This table lists the elastic constant C12, elastic constant C33 and elastic constant C11 of 7 crystals that contain cobalt. All values were calculated with MEAM in LAMMPS.

```
crystal   structure  C12 (GPa)  C33 (GPa)  C11 (GPa)
Al3Co         P-6m2     109.42     132.36        171
Ti5Co11        P4mm     144.30     213.48        248
FeCo2Ni        P3m1     150.05     341.66        314
MnCo4Ni3      P-4m2     154.49     262.72        268
Mn4FeCo3     P4/mmm     171.67     207.40        182
MnCo3        P4/mmm     186.63     208.19        198
Mn4Co3Ni     P4/mmm     197.30     194.69        149
```

As a rule, the elastic constant C33 is higher where the elastic constant C11 is higher. This is a tendency, not a strict law. Al3Co and Mn4Co3Ni are an example where the tendency fails: the elastic constant C11 of Al3Co is higher (171 GPa against 149 GPa), and still its elastic constant C33, 132.36 GPa, is lower than the 194.69 GPa found for Mn4Co3Ni.